# Table of net spin moment per atom and volume per atom for crystals that contain cobalt

The table lists the net spin moment per atom and volume per atom of 11 crystals that contain cobalt, calculated with PBE in VASP 6.6.1. Mean atomic mass is fixed by the formula and is not a result of the calculations.

<table>
<tr><th>crystal</th><th>mean atomic mass (u)</th><th>net moment per atom (μB)</th><th>volume per atom (Å³)</th></tr>
<tr><td>MnFeCo3Ni3 (P-4m2)</td><td>58.0</td><td>1.48</td><td>11.16</td></tr>
<tr><td>Mn2CoPd (P4/mmm)</td><td>68.8</td><td>2.27</td><td>13.49</td></tr>
<tr><td>MnFeCoNi (P2/m)</td><td>57.1</td><td>1.39</td><td>11.05</td></tr>
<tr><td>NaCo3C (Amm2)</td><td>42.4</td><td>0.00</td><td>11.14</td></tr>
<tr><td>MnAlCoMo (P-43m)</td><td>59.2</td><td>0.23</td><td>12.66</td></tr>
<tr><td>CoW3 (Cu3Au type)</td><td>152.6</td><td>0.11</td><td>14.85</td></tr>
<tr><td>CoWAs8 (P-31c)</td><td>84.2</td><td>0.00</td><td>18.17</td></tr>
<tr><td>MnCoNi2B2 (Fmm2)</td><td>42.1</td><td>0.50</td><td>8.91</td></tr>
<tr><td>MgCoC (P6_222)</td><td>31.7</td><td>0.00</td><td>10.32</td></tr>
<tr><td>ZrCoH3 (Cmcm)</td><td>30.6</td><td>0.15</td><td>7.93</td></tr>
<tr><td>YGaCo (Pnma)</td><td>72.5</td><td>0.00</td><td>17.85</td></tr>
</table>

Mean net spin moment per atom: 1.17 μB for the 5 crystals that contain manganese, 0.04 μB for the others. No clear trend connects net spin moment per atom with volume per atom in this table.

As usual for PBE, volumes come out a little larger than measured and densities a little lower.